Results for crystals that contain antimony: mean nearest-neighbour distance and density

For 17 crystals that contain antimony, the mean nearest-neighbour distance and density were calculated with PET-OMAD-S, using UPET 0.3.1, and are collected in the following table. The mean atomic mass in the table was not calculated but follows from the formula of each crystal.

| crystal | mean atomic mass (u) | mean nearest-neighbour distance (Å) | density (g/cm³) |
|---|---|---|---|
| BiSbO4 (P-4m2) | 65.79 | 2.182 | 8.61 |
| In2SbAs (R-3m) | 106.58 | 2.874 | 7.09 |
| Mo3Sb7 (Im-3m) | 114.02 | 2.791 | 8.82 |
| NaLiNbSbS6 (R3) | 43.70 | 2.480 | 2.98 |
| Li2NbSbSe6 (R-3) | 70.24 | 2.566 | 5.40 |
| AlIn3Sb4 (Amm2) | 107.31 | 2.745 | 5.39 |
| Al4GaIn5Sb8As2 (C2) | 93.78 | 2.655 | 5.14 |
| LiAuSb (P4_222) | 108.56 | 2.764 | 8.21 |
| Al5In3Sb3As2P3 (Pm) | 67.96 | 2.480 | 4.36 |
| CaInSb (R3m) | 92.22 | 3.014 | 5.03 |
| In8Sb4As3P (P3m1) | 103.83 | 2.661 | 5.57 |
| InBSb2 (P3m1) | 92.29 | 2.426 | 6.12 |
| Sc4BiSb3 (Pm-3m) | 94.26 | 2.918 | 6.30 |
| B2SbN (P3m1) | 39.35 | 1.774 | 5.57 |
| In8Sb6AsP (Imm2) | 109.69 | 2.706 | 5.60 |
| Al2Ga3Sb4P (Imm2) | 78.11 | 2.574 | 4.83 |
| VRh6Sb (P4/mmm) | 98.77 | 2.653 | 11.68 |

The mean nearest-neighbour distance ranges from 1.774 Å for B2SbN to 3.014 Å for CaInSb. Where the mean nearest-neighbour distance is larger, the mean atomic mass is mostly higher too. This does not hold for CaInSb and In8Sb6AsP. The mean nearest-neighbour distance of CaInSb is larger (3.014 Å against 2.706 Å), but its mean atomic mass is lower, at 92.22 u against 109.69 u.